# Calculated change in volume per atom and density of states near the Fermi level of point defects in crystals that contain ruthenium

Calculated with HSE06 in the unnamed plane-wave code, the change in volume per atom and density of states near the Fermi level of 11 point defects in crystals that contain ruthenium are collected in the table below.

```
crystal,crystal structure,defect,change in volume (%),DOS within 0.4 eV of the Fermi level (states/eV per atom)
NbRu3,Cu3Au type,4.17% Co,-0.7,0.83
Ru,hcp,6.25% V,-0.1,0.61
TiAl5Ru6,Cmmm,"Cd-doped, cell of 36 atoms",1.3,0.55
CaRu4Sn6,I-42m,"Al-doped, cell of 33 atoms",-0.8,0.46
Mg2Ga3Ru,R-3m,"Al-doped, cell of 24 atoms",0.0,0.32
RuO2,P4_2/mnm,"Na-doped, cell of 24 atoms",2.6,0.26
AlRu,CsCl type,25% Sb,5.3,0.25
TiRu,CsCl type,"Nb-doped, cell of 32 atoms",0.5,0.19
Ti4AlRu5,P4/mmm,12.5% Hf,1.9,0.19
Ru2B3,P6_3/mmc,4.17% Ga,2.7,0.16
RuSi,CsCl type,"Sb-doped, cell of 32 atoms",2.5,0.12
```

The highest density of states near the Fermi level in the table belongs to NbRu3 with 4.17% Co (0.83 states/eV per atom), the lowest to Sb-doped RuSi (0.12 states/eV per atom). In general, a higher density of states near the Fermi level goes with a smaller change in volume per atom in this table. The tendency does not hold for AlRu with 25% Sb and Sb-doped RuSi. Of the two, AlRu with 25% Sb has the higher density of states near the Fermi level (0.25 states/eV per atom against 0.12 states/eV per atom), while its change in volume per atom is larger: 5.3 % against 2.5 %.